**The band gaps of crystals that contain nitrogen**

For 13 crystals that contain nitrogen we tabulate the band gaps. These are computed results, obtained with PBE+D3 using VASP. The geometries used here come from an earlier relaxation with PBE. The mean atomic mass in the table is not a calculated result. It follows directly from the chemical formula.

| crystal | structure | band gap (eV) | mean atomic mass (u) |
|---|---|---|---|
| MgGe2PbN4 | Cm | 1.3 | 54 |
| Ga3AsN2 | I-4m2 | 0.0 | 52 |
| Al2GaN3 | Cm | 3.2 | 28 |
| Ge3N4 | Fd-3m | 1.9 | 39 |
| SrCaNCl | R3m | 2.1 | 44 |
| ZnSiN2 | R3m | 0.6 | 30 |
| AlInAsN | Pmm2 | 0.0 | 58 |
| Si3Ge3N8 | Pm | 2.9 | 30 |
| GaAlN2 | P3m1 | 2.6 | 31 |
| Si3N4 | P6_3/m | 4.2 | 20 |
| Sn3N4 | P6_3/m | 0.0 | 59 |
| Si2GeN4 | P2_1/m | 3.4 | 26 |
| Mg6Zn2PN | P4/mmm | 0.0 | 32 |

As a general trend, a crystal with a larger band gap tends to have a lower mean atomic mass. Compare MgGe2PbN4 with Mg6Zn2PN. The band gap is 1.3 eV for MgGe2PbN4 and 0.0 eV for Mg6Zn2PN, so MgGe2PbN4 has the larger band gap, but its mean atomic mass is higher: 54 u against 32 u. A further exception is SrCaNCl, which has a larger band gap than ZnSiN2 (2.1 eV compared with 0.6 eV) but a higher mean atomic mass (44 u compared with 30 u). If we separate out the 4 crystals that contain silicon, their mean band gap comes to 2.8 eV, compared with 1.2 eV for the rest.